The table lists 14 point defects in crystals that contain silicon with their gap between filled and empty levels and defect formation energy. We calculate all values with PBEsol in Quantum ESPRESSO.

```json
[
  {"crystal": "Si3Ge3N8", "crystal structure": "P-6", "defect": "Ge-on-Si antisite, cell of 28 atoms", "gap between filled and empty levels (eV)": 3.2, "defect formation energy (eV)": 2.5},
  {"crystal": "SnSiO4", "crystal structure": "Cmmm", "defect": "Si-on-Sn antisite, −1% biaxial strain in the (001) plane, cell of 24 atoms", "gap between filled and empty levels (eV)": 2.1, "defect formation energy (eV)": -2.8},
  {"crystal": "TiSi4C5", "crystal structure": "R3m", "defect": "Ti-on-Si antisite (site 2 of 4), cell of 40 atoms", "gap between filled and empty levels (eV)": 1.1, "defect formation energy (eV)": 1.2},
  {"crystal": "SiPbO3", "crystal structure": "cubic perovskite", "defect": "O vacancy, cell of 39 atoms", "gap between filled and empty levels (eV)": 0.8, "defect formation energy (eV)": 5.1},
  {"crystal": "GeSiC2", "crystal structure": "P3m1", "defect": "C vacancy (next to 1 Ge and 3 Si), −1% biaxial strain in the (0001) plane, cell of 31 atoms", "gap between filled and empty levels (eV)": 0.2, "defect formation energy (eV)": 3.5},
  {"crystal": "SiGe7", "crystal structure": "Amm2", "defect": "Ge-on-Si antisite, cell of 32 atoms", "gap between filled and empty levels (eV)": 0.1, "defect formation energy (eV)": 0.0},
  {"crystal": "Mg2Si", "crystal structure": "antifluorite", "defect": "Li interstitial, cell of 25 atoms", "gap between filled and empty levels (eV)": 0.0, "defect formation energy (eV)": -0.1},
  {"crystal": "Si7Ge8Sn", "crystal structure": "Pm", "defect": "Ge vacancy (site 5 of 8), cell of 31 atoms", "gap between filled and empty levels (eV)": 0.0, "defect formation energy (eV)": 2.3},
  {"crystal": "Si3N4", "crystal structure": "P31c", "defect": "Si-on-N antisite (site 2 of 4), cell of 28 atoms", "gap between filled and empty levels (eV)": 0.0, "defect formation energy (eV)": 10.7},
  {"crystal": "SiC", "crystal structure": "zinc blende", "defect": "Si vacancy, cell of 53 atoms", "gap between filled and empty levels (eV)": 0.0, "defect formation energy (eV)": 7.2},
  {"crystal": "Si9Ge2C", "crystal structure": "P3m1", "defect": "Si-on-Ge antisite (site 2 of 2), cell of 48 atoms", "gap between filled and empty levels (eV)": 0.0, "defect formation energy (eV)": -0.1},
  {"crystal": "HfSi4GeN8", "crystal structure": "I-4", "defect": "Si vacancy, cell of 27 atoms", "gap between filled and empty levels (eV)": 0.0, "defect formation energy (eV)": 10.3},
  {"crystal": "Zn3SiGe2N6", "crystal structure": "C2/m", "defect": "Zn vacancy (site 2 of 2), cell of 35 atoms", "gap between filled and empty levels (eV)": 0.0, "defect formation energy (eV)": 2.1},
  {"crystal": "Si2GeN4", "crystal structure": "Imma", "defect": "F interstitial, cell of 29 atoms", "gap between filled and empty levels (eV)": 0.0, "defect formation energy (eV)": 1.9}
]
```

Compare the gap between filled and empty levels with the defect formation energy. No clear trend links them in this set. At the top of the defect formation energy scale stands the Si-on-N antisite in Si3N4, with 10.7 eV. At the bottom stands the Si-on-Sn antisite in SnSiO4, with -2.8 eV.

The defects are neutral. Their energies are for atoms exchanged with the pure elements.